I ran rev-vdW-DF2 calculations in VASP on 9 selenium vacancies in crystals that contain selenium, and the table below collects their maximum shift of a host atom and defect formation energy.

```
crystal      crystal structure                                                                                 defect  max. shift of a host atom (Å)  defect formation energy (eV)
Nb2W2Te3Se5               P3m1                                             Se vacancy (site 5 of 5), cell of 35 atoms                           0.14                           2.8
TiMoTe3Se                 P3m1                                                           Se vacancy, cell of 23 atoms                           0.90                           1.9
ZrTiSeS3                  P3m1                                                           Se vacancy, cell of 23 atoms                           0.23                           2.4
MoSe2                 P6_3/mmc                 Se vacancy, +3.6% biaxial strain in the (0001) plane, cell of 23 atoms                           0.04                           2.4
ZrHfSe4                  P-3m1  Se vacancy (next to 3 Zr), +1.5% biaxial strain in the (0001) plane, cell of 23 atoms                           0.08                           3.5
GeSb2Te2Se2                R3m                                   Se vacancy (next to 3 Ge and 3 Sb), cell of 27 atoms                           0.15                           1.9
Bi3Sb3Se4S2               P3m1                                             Se vacancy (site 1 of 4), cell of 35 atoms                           0.38                           1.7
Mo2TeSeS2                 P3m1                                             Se vacancy (site 2 of 2), cell of 35 atoms                           0.06                           3.0
InGe2SbSe5                P3m1                                             Se vacancy (site 1 of 5), cell of 35 atoms                           0.40                           1.6
```

The defect formation energy and the maximum shift of a host atom tend to move in opposite directions in this table. I note an exception in the Se vacancy in ZrHfSe4 and the Se vacancy in MoSe2. The defect formation energy is 3.5 eV for the Se vacancy in ZrHfSe4 and 2.4 eV for the Se vacancy in MoSe2, and the maximum shift of a host atom is 0.08 Å and 0.04 Å, so the maximum shift of a host atom of the Se vacancy in ZrHfSe4 is larger. For defect formation energy, the range runs from 1.6 eV for the Se vacancy in InGe2SbSe5 up to 3.5 eV for the Se vacancy in ZrHfSe4. The defects are neutral, and their energies are for atoms exchanged with the pure elements.